### Crystals of the NiAs type: Fermi velocity and density of states near the Fermi level

Here we look at 15 crystals of the NiAs type. Their Fermi velocity and density of states near the Fermi level were calculated with PBE in Elk and are given in the table. We took the crystal structures as relaxed beforehand with PBEsol.

| crystal | mean Fermi velocity (×10⁵ m/s) | DOS within 0.2 eV of the Fermi level (states/eV per atom) |
|---|---|---|
| AgPt | 8.599 | 0.39 |
| MoN | 6.965 | 0.47 |
| MoP | 6.002 | 0.43 |
| AlP | 5.766 | 0.17 |
| ZnTe | 5.611 | 0.27 |
| NiAs | 5.414 | 0.56 |
| MoAs | 5.271 | 0.51 |
| NiTe | 5.215 | 0.55 |
| TaC | 4.749 | 0.41 |
| NiSe | 4.150 | 0.63 |
| TaAs | 3.601 | 0.28 |
| MoC | 3.594 | 0.38 |
| NbAs | 2.973 | 0.38 |
| VN | 2.786 | 0.38 |
| TiAs | 2.714 | 0.82 |

We see no clear link between the density of states near the Fermi level and the Fermi velocity among these crystals.